# Antimony-doped crystals, computed substitution energy and maximum gap near the Fermi level

For 13 antimony-doped crystals, substitution energy and maximum gap near the Fermi level were calculated with r2SCAN, using the unnamed plane-wave code. The results are tabulated below.

| crystal | crystal structure | defect | substitution energy (eV) | max. gap near the Fermi level (eV) |
|---|---|---|---|---|
| ZnSiP2 | I-42d | Sb-doped, cell of 40 atoms | 4.0 | 0.739 |
| ZnCd6Se3S4 | R3m | Sb-doped, cell of 42 atoms | 2.8 | 0.525 |
| SiGe | P1 | Sb-doped, cell of 48 atoms | 1.1 | 0.690 |
| Si9Sn | R3m | Sb-doped, cell of 40 atoms | 0.4 | 0.417 |
| BaSr2Ti3O9 | P-3m1 | Sb-doped, cell of 45 atoms | 6.2 | 2.453 |
| HgZnTe2 | I-42d | Sb-doped, cell of 32 atoms | 1.2 | 0.488 |
| SiC | P6_3mc | Sb-doped, cell of 32 atoms | 5.2 | 2.507 |
| Ti3PbO7 | P2_1/m | Sb-doped, cell of 44 atoms | 1.3 | 2.461 |
| BeCdSn2P4 | I-4 | Sb-doped, cell of 32 atoms | 1.6 | 0.965 |
| Si5Ge7 | C2 | Sb-doped, cell of 36 atoms | 1.1 | 0.773 |
| Ga2S3 | Cc | Sb-doped, cell of 40 atoms | 2.4 | 1.224 |
| InTe | – | Sb-doped, sheet, cell of 36 atoms | 1.5 | 1.210 |
| MgZnSiGeO6 | R3 | Sb-doped, cell of 40 atoms | 9.0 | 2.878 |

Maximum gap near the Fermi level and substitution energy tend to rise together: where maximum gap near the Fermi level is larger, substitution energy is usually higher. The tendency does not hold for Sb-doped Ti3PbO7 and Sb-doped ZnSiP2. Despite a larger maximum gap near the Fermi level (2.461 eV against 0.739 eV), Sb-doped Ti3PbO7 has a lower substitution energy, 1.3 eV against 4.0 eV.

The same break in the trend shows for Sb-doped Si5Ge7 and Sb-doped ZnCd6Se3S4. The maximum gap near the Fermi level of Sb-doped Si5Ge7 is larger, 0.773 eV against 0.525 eV, while its substitution energy (1.1 eV) is lower than that of Sb-doped ZnCd6Se3S4 (2.8 eV). Mean substitution energy: 5.5 eV for the 3 crystals that contain oxygen, 2.1 eV for the rest. The maximum gap near the Fermi level of Sb-doped SiC and Sb-doped Ti3PbO7 is almost equal, 2.507 eV and 2.461 eV. Their substitution energy differs clearly: 5.2 eV against 1.3 eV. Substitution energy ranges from 0.4 eV for Sb-doped Si9Sn to 9.0 eV for Sb-doped MgZnSiGeO6.

Neutral defects only. Each energy assumes atoms are exchanged with the pure elements.